In this exercise we work with 20 point defects in crystals that contain hafnium, whose defect formation energy and density of states near the Fermi level were computed at the r2SCAN level in VASP 6.6.1.

```
crystal     crystal structure                                                      defect  defect formation energy (eV)  DOS within 0.4 eV of the Fermi level (states/eV per atom)
YZrHf2                   Pmm2   Hf vacancy (next to 6 Hf, 2 Y and 4 Zr), cell of 31 atoms                         2.875                                                       1.02
MgHf                     R-3m                                Mg vacancy, cell of 31 atoms                         2.077                                                       0.78
HfRe2                P6_3/mmc           Hf-on-Re antisite (site 2 of 2), cell of 36 atoms                         2.000                                                       0.74
HfTaSi2                P4/mmm                         Hf-on-Ta antisite, cell of 32 atoms                        -1.198                                                       0.45
HfTi4N5                  R-3m                   N vacancy (site 2 of 3), cell of 39 atoms                         3.190                                                       0.40
Hf3N2                    R-3m                  Hf vacancy (6-fold site), cell of 34 atoms                         0.506                                                       0.38
ZrHfSe4                  R-3m  Se vacancy (next to 1 Hf, 3 Se and 3 Zr), cell of 23 atoms                         0.569                                                       0.38
HfWCN                    P3m1                                 C vacancy, cell of 35 atoms                         2.575                                                       0.38
Zr2HfTiN4                Pmm2                   N vacancy (site 3 of 4), cell of 31 atoms                         3.611                                                       0.38
Hf2InC               P6_3/mmc                         Hf-on-In antisite, cell of 32 atoms                         1.656                                                       0.37
Hf2Ti2CN3              P4/mmm         N vacancy (next to 4 Hf and 2 Ti), cell of 31 atoms                         3.988                                                       0.37
Hf2TiNb3N6               P3m1                   N vacancy (site 3 of 6), cell of 47 atoms                         3.311                                                       0.35
Hf4CN3                  Pm-3m                           C-on-N antisite, cell of 32 atoms                         1.405                                                       0.26
HfTa2Si6                 C222                            N interstitial, cell of 37 atoms                         0.679                                                       0.26
HfTa2NbC4                C2/m                                Hf vacancy, cell of 31 atoms                         5.280                                                       0.25
Hf3Nb2C5                 R-3m                         Hf-on-Nb antisite, cell of 30 atoms                        -0.940                                                       0.24
Hf4TiC5                  R-3m                                Ti vacancy, cell of 39 atoms                         9.627                                                       0.24
ZrHf3C2N2                Pmm2                  N vacancy (next to 6 Hf), cell of 31 atoms                         4.065                                                       0.22
HfTaC2                 P4/mmm                         Hf-on-Ta antisite, cell of 32 atoms                        -1.035                                                       0.20
ZrHf3C4                  Pmmm                   C vacancy (site 1 of 3), cell of 31 atoms                         1.623                                                       0.17
```

At the top of the range stands the Ti vacancy in Hf4TiC5, with a defect formation energy of 9.627 eV. At the bottom stands the Hf-on-Ta antisite in HfTaSi2, with -1.198 eV. No clear connection between defect formation energy and density of states near the Fermi level can be read from these values. If only the 5 crystals that contain titanium are taken, the mean defect formation energy is 4.745 eV. Without them it is 1.476 eV.

Here the defects carry no charge, and the energies assume atoms are exchanged with the pure elements.